Density of states near the Fermi level and Fermi velocity in crystals that contain nitrogen

The table lists the density of states near the Fermi level and Fermi velocity of 8 crystals that contain nitrogen, calculated with HSE06 in VASP 6.6.1. Geometries were taken from a prior relaxation with r2SCAN. The mean atomic mass follows from the formula alone and was not calculated.

```
crystal	DOS within 0.2 eV of the Fermi level (states/eV per atom)	mean Fermi velocity (×10⁵ m/s)	mean atomic mass (u)
Ba2N (R-3m)	0.37	4.24	96.22
CoN (zinc blende)	0.58	6.07	36.47
TiTaCN (R3m)	0.27	7.93	63.71
TiN (P6_3/mmc)	0.36	6.66	30.94
TiMoN2 (R-3m)	0.34	7.06	42.96
TiMoCN (R3m)	0.28	6.99	42.46
TiAlN2 (R-3m)	0.24	6.74	25.72
TiN (zinc blende)	0.28	7.38	30.94
```

CoN has the highest density of states near the Fermi level in the table (0.58 states/eV per atom), and TiAlN2 the lowest density of states near the Fermi level (0.24 states/eV per atom). Crystals with a higher Fermi velocity tend to have a lower density of states near the Fermi level. TiN (zinc blende) and TiAlN2 run counter to this trend. The Fermi velocity is 7.38 ×10⁵ m/s for TiN (zinc blende) and 6.74 ×10⁵ m/s for TiAlN2, whereas the density of states near the Fermi level is 0.28 states/eV per atom and 0.24 states/eV per atom, so that the density of states near the Fermi level of TiN (zinc blende) is higher despite its higher Fermi velocity.